For 9 crystals of space group C2 we list here the formation energy, density, band gap and mean nearest-neighbour distance, which were obtained from calculations with r2SCAN, carried out in VASP.

```
crystal        formation energy (eV/atom)  density (g/cm³)  band gap (eV)  mean nearest-neighbour distance (Å)
ZrHfTi2Si6Ge2                       −0.45             6.02           0.00                                2.608
Ga2Cd4AgAuO8                        −1.16             7.04           0.00                                1.996
Ta3Si5Ge                            −0.39             9.49           0.00                                2.566
Cu3Au2Sn                             0.01            12.67           0.00                                2.645
ZrTi2TaSi6Ge2                       −0.45             6.21           0.00                                2.574
ZrTi2NbSi6Ge2                       −0.47             5.40           0.00                                2.577
ZrTi2VSi6Ge2                        −0.43             5.19           0.00                                2.536
Na3Li2ReO6                          −1.99             4.76           2.54                                2.010
Nb4As3N                             −0.62             7.89           0.00                                2.456
```

Of the crystals listed, Cu3Au2Sn has the largest mean nearest-neighbour distance, 2.645 Å, and Ga2Cd4AgAuO8 the smallest, at 1.996 Å. The formation energy and the mean nearest-neighbour distance tend to go together: where the formation energy is higher, the mean nearest-neighbour distance is mostly larger as well. The tendency does not hold everywhere. Compared with ZrTi2NbSi6Ge2, ZrTi2VSi6Ge2 has the higher formation energy (−0.43 eV/atom against −0.47 eV/atom) but a mean nearest-neighbour distance that is smaller, 2.536 Å against 2.577 Å. Where a single element is replaced by the next one down its group, the mean nearest-neighbour distance goes up at some steps and down at others, as the series ZrTi2VSi6Ge2 2.536 Å, ZrTi2NbSi6Ge2 2.577 Å, ZrTi2TaSi6Ge2 2.574 Å shows.